## Table of change in volume per atom and gap between filled and empty levels for arsenic-doped crystals that contain phosphorus

For 19 arsenic-doped crystals that contain phosphorus, the change in volume per atom and gap between filled and empty levels given below were calculated with r2SCAN using VASP 6.6.1.

```
crystal    crystal structure                      defect  change in volume (%)  gap between filled and empty levels (eV)
LiPF6                    R-3  As-doped, cell of 32 atoms                 2.279                                       6.8
ScPO4               I4_1/amd  As-doped, cell of 36 atoms                 1.905                                       5.0
BPO4                     I-4  As-doped, cell of 30 atoms                 1.885                                       6.4
TaPO5                   C2/c  As-doped, cell of 28 atoms                 1.833                                       4.2
YPO4                I4_1/amd  As-doped, cell of 36 atoms                 1.815                                       5.4
HfPN3                   Amm2  As-doped, cell of 30 atoms                 1.750                                       1.1
KPTeH2O3                  Cm  As-doped, cell of 32 atoms                 1.288                                       2.5
BP               zinc blende  As-doped, cell of 32 atoms                 1.039                                       1.5
Na4HgP2                 R-3m  As-doped, cell of 28 atoms                 1.003                                       1.2
GaAlP2                   R3m  As-doped, cell of 28 atoms                 0.861                                       0.9
ZnGaPS                   R3m  As-doped, cell of 28 atoms                 0.860                                       0.0
Cs3P2Cl9               P-3m1  As-doped, cell of 28 atoms                 0.856                                       2.4
TaNbP2                    Cm  As-doped, cell of 24 atoms                 0.849                                       0.0
Au2P3                   C2/m  As-doped, cell of 30 atoms                 0.806                                       0.0
Zn2PBr                  P3m1  As-doped, cell of 36 atoms                 0.773                                       0.2
LiMgP           half-Heusler  As-doped, cell of 48 atoms                 0.637                                       1.8
AlGaIn4P6               P3m1  As-doped, cell of 36 atoms                 0.576                                       1.1
PtP2                    Pa-3  As-doped, cell of 48 atoms                 0.478                                       1.3
InP              zinc blende  As-doped, cell of 32 atoms                 0.115                                       0.7
```

- A larger gap between filled and empty levels tends to go with a larger change in volume per atom, although not in every case.
- As-doped PtP2 has a larger gap between filled and empty levels than As-doped ZnGaPS (1.3 eV against 0.0 eV), yet its change in volume per atom is smaller, at 0.478 % against 0.860 %.
- The mean change in volume per atom is 1.745 % for the 5 crystals that contain oxygen and 0.920 % for all other crystals in the table.
- The change in volume per atom is largest for As-doped LiPF6, with 2.279 %, and smallest for As-doped InP, with 0.115 %.